Calculated lattice parameter a and minimum direct gap of crystals of space group P-43m that contain oxygen

For 6 crystals of space group P-43m that contain oxygen, the lattice parameter a and minimum direct gap were calculated with r2SCAN, using the unnamed code, and are collected in the table.

| crystal | a (Å) | minimum direct gap (eV) |
|---|---|---|
| ZrHf3O8 | 5.09 | 4.935 |
| Be4Te3O | 5.21 | 0.187 |
| Hf3TiO8 | 5.05 | 3.980 |
| Hf3GeO8 | 5.04 | 4.927 |
| Hf3SnO8 | 5.10 | 4.749 |
| Be4S3O | 4.61 | 2.979 |

The lattice parameter a and the minimum direct gap do not appear to be related in any clear way here. The largest lattice parameter a in the table is found for Be4Te3O (5.21 Å), the smallest for Be4S3O (4.61 Å).